Entries: 10 crystals that contain oxygen. For each, mean nearest-neighbour distance and minimum optical phonon frequency as calculated with GFN1-xTB (tblite 0.8.0).

\begin{tabular}{lrrr}
\hline
crystal & structure & mean nearest-neighbour distance (Å) & min. optical phonon at Γ (cm⁻¹) \\
\hline
Ti2O & CdI2 type & 2.162 & 156.53 \\
Ga4CdSnO8 & F-43m & 2.066 & 69.31 \\
TiRu3O8 & C2/m & 1.875 & -128.79 \\
Ru3PbO8 & C2/m & 1.925 & -84.32 \\
HfGa4O8 & C2/m & 1.871 & -35.17 \\
Ga8GeSnO16 & P-1 & 1.860 & 71.82 \\
NbRu3O8 & R-3 & 1.985 & -201.40 \\
IrRu3O8 & P2/m & 1.899 & 105.01 \\
Ti2O3 & R-3c & 1.877 & 150.63 \\
BeGa2O4 & P2\_1/m & 1.762 & 79.16 \\
\hline
\end{tabular}

Ti2O has the highest minimum optical phonon frequency in the table, 156.53 cm⁻¹. NbRu3O8 has the lowest, -201.40 cm⁻¹. Minimum optical phonon frequency versus mean nearest-neighbour distance: no discernible pattern.

Where the phonon table shows a negative frequency, the frequency is imaginary, and the structure is not stable in the form listed.